The table below collects the mean nearest-neighbour distance and surface energy of 12 films that contain indium, all of which were calculated at the PET-OMAD-S level with UPET.

```
crystal,crystal structure,film,mean nearest-neighbour distance (Å),surface energy (J/m²)
AlIn2P3(010),Cc,3.5 Å,2.39,0.6
In2SbP(11-20),R3m,8.8 Å,2.61,0.4
YSc2InN4(100),I-4m2,7.0 Å,2.22,1.1
In3SbAs2(100),I-4m2,8.9 Å,2.66,0.5
In2Cu(010),C2/m,5.2 Å,2.62,0.7
AlGaIn2N4(010),Cm,5.0 Å,1.93,1.7
InBi(100),P4/nmm,7.3 Å,3.22,0.4
InAg(11-20),P3m1,6.2 Å,2.77,0.6
AlInCu(110),half-Heusler,8.6 Å,2.57,1.0
GaIn3N4(11-20),R3m,3.4 Å,1.97,1.2
InP(11-20),wurtzite,4.2 Å,2.49,0.6
In2Pt(111),antifluorite,7.3 Å,2.73,0.8
```

On the whole, the surface energy and the mean nearest-neighbour distance move in opposite directions: where the surface energy is higher, the mean nearest-neighbour distance is usually smaller. One pair that goes against it is InAg(11-20) and In2SbP(11-20). Although InAg(11-20) has the higher surface energy, 0.6 J/m² compared with 0.4 J/m², its mean nearest-neighbour distance of 2.77 Å is larger than the 2.61 Å of In2SbP(11-20). At one end of the range of mean nearest-neighbour distances stands InBi(100) with 3.22 Å, at the other AlGaIn2N4(010) with 1.93 Å.